## Effective electron mass and minimum direct gap of crystals of space group R-3 that contain oxygen

This page collects the calculated effective electron mass and minimum direct gap of 17 crystals of space group R-3 that contain oxygen, obtained with r2SCAN in VASP. The structures were relaxed beforehand with PBEsol, a different method. The mean atomic mass is not a calculated result but follows from the formula.

| crystal | electron mass (mₑ) | minimum direct gap (eV) | mean atomic mass (u) |
|---|---|---|---|
| La2ZrZnO6 | 1.86 | 4.322 | 53.0 |
| SnPbB2O6 | 0.52 | 4.535 | 44.4 |
| Ba2SrWO6 | 0.86 | 3.368 | 64.2 |
| GePbB2O6 | 0.57 | 4.904 | 39.7 |
| Si3GeO8 | 0.42 | 3.563 | 23.7 |
| LiBiO3 | 0.39 | 1.848 | 52.8 |
| Li8HfO6 | 1.54 | 6.411 | 22.0 |
| LaCuC2O6 | 1.86 | 1.352 | 32.2 |
| Ba2LaTaO6 | 0.81 | 4.372 | 69.1 |
| BaZrB2O6 | 1.39 | 4.976 | 34.6 |
| Ba2TaSbO6 | 0.46 | 1.983 | 67.3 |
| Ba2TaBiO6 | 0.49 | 2.895 | 76.1 |
| CuBiC2O6 | 1.50 | 1.193 | 39.3 |
| Ag6TeO6 | 0.56 | 0.997 | 67.0 |
| Ba2SrSeO6 | 0.54 | 3.323 | 53.7 |
| ScInO3 | 0.45 | 3.720 | 41.6 |
| MnGeO3 | 0.33 | 1.960 | 35.1 |

The minimum direct gap ranges from 0.997 eV for Ag6TeO6 to 6.411 eV for Li8HfO6. No clear trend connects minimum direct gap with mean atomic mass in this table.

Mean minimum direct gap: 4.805 eV for the 3 crystals that contain boron, 2.950 eV for the others. Similar minimum direct gap does not mean similar mean atomic mass: Ba2TaSbO6 and MnGeO3 have 1.983 eV and 1.960 eV, but 67.3 u and 35.1 u.